The table lists 12 crystals of three elements with their minimum direct gaps, calculated with PBEsol in GPAW. All structures were taken after a relaxation with rev-vdW-DF2. Only the mean atomic mass is taken from the formula. The other values are calculated.

```
crystal    structure  minimum direct gap (eV)  mean atomic mass (u)
ZnCd2F6         Immm                     3.01                 44.91
Sn3SO6        P2_1/m                     2.29                 48.42
GeSnO2          P4mm                     1.84                 55.83
WMoS4          P-6m2                     1.49                 68.01
SnPbO3          P4mm                     1.98                 74.78
GePbO2        P4/nmm                     1.47                 77.96
Sn4SeS3           Pm                     0.78                 81.25
Sn2SeS          Amm2                     0.67                 87.11
WMoSe4         P-6m2                     1.26                 99.28
WTeSe          P-6m2                     0.64                130.14
Pb2Bi2Se5      P-3m1                     0.30                136.36
W3MoTe8        P-6m2                     0.88                139.02
```

Comparing any two crystals, the one with the higher mean atomic mass usually has the smaller minimum direct gap. For WMoSe4 and Sn4SeS3, the mean atomic mass is 99.28 u and 81.25 u, and the minimum direct gap is 1.26 eV and 0.78 eV. Here the crystal with the higher mean atomic mass has the larger minimum direct gap, against the tendency. Averaged over the 5 crystals that contain selenium, the minimum direct gap is 0.73 eV. For the remaining crystals the mean is 1.85 eV.